The table below gives the densities of states near the Fermi level of 16 crystals of three elements, as calculated with PBE in FLEUR MaX-R8.1. The crystal structures had been relaxed with PBEsol before these calculations were made. The mean atomic mass in the table was not calculated but follows from the formula of each crystal.

```
crystal   structure  mean atomic mass (u)  DOS within 0.2 eV of the Fermi level (states/eV per atom)
ZrTiC2         Pmmn                  40.8                                                      0.143
WMoC2          Imm2                  76.0                                                      0.179
InAgAu     P6_3/mmc                 139.9                                                      0.224
ZrRuB         P-62m                  67.7                                                      0.263
Al3Cu2Pt     P4/mmm                  67.2                                                      0.265
TiTaC2     I4_1/amd                  63.2                                                      0.285
Ta2GaC     P6_3/mmc                 110.9                                                      0.379
TaNb3N4        C2/m                  64.5                                                      0.426
MgCdPt4         P-6                 152.8                                                      0.461
Ti2AlN     P6_3/mmc                  34.2                                                      0.464
NbWMo          Fmm2                 124.2                                                      0.487
CrMo3N4       P-6m2                  49.5                                                      0.514
TiAl2Cu      Pmn2_1                  41.3                                                      0.534
Sr5Zn4Al     P4/mmm                  72.7                                                      0.663
ZrMoGe2        R-3m                  83.1                                                      0.668
MnFeNi6      P4/mmm                  57.9                                                      0.722
```

In this table, the density of states near the Fermi level does not follow the mean atomic mass in any clear way. The mean density of states near the Fermi level is 0.246 states/eV per atom among the 4 crystals that contain carbon and 0.474 states/eV per atom among the others.